### A computational survey of Debye temperature, Poisson's ratio and mean nearest-neighbour distance in crystals of space group P3m1 that contain tin

Using PBEsol within VASP, we calculated the Debye temperature, Poisson's ratio and mean nearest-neighbour distance of 9 crystals of space group P3m1 that contain tin. The results are collected in the table.

```
crystal	elastic Debye temperature (K)	Poisson's ratio	mean nearest-neighbour distance (Å)
InAgSn	164.8	0.379	2.865
AgPd2Sn2	236.0	0.368	2.693
CdSnPbSe3	205.8	0.323	2.916
GeSn	226.7	0.292	2.609
SiGe2Sn3	250.3	0.278	2.576
Si7Sn	462.4	0.266	2.383
GeSn2Te2Se	224.2	0.244	2.941
SiGe4Sn	323.3	0.239	2.460
Si3Ge2Sn	392.0	0.229	2.427
```

Among the crystals considered, InAgSn has the highest Poisson's ratio (0.379), while Si3Ge2Sn has the lowest (0.229). Crystals with a higher Poisson's ratio tend to have a lower Debye temperature.

One departure from the trend concerns AgPd2Sn2 and GeSn2Te2Se: the Poisson's ratio of AgPd2Sn2 is higher (0.368 versus 0.244), yet its Debye temperature (236.0 K) is higher than that of GeSn2Te2Se (224.2 K). The 5 crystals that contain germanium have a mean Poisson's ratio of 0.256, compared with 0.334 for the remaining entries.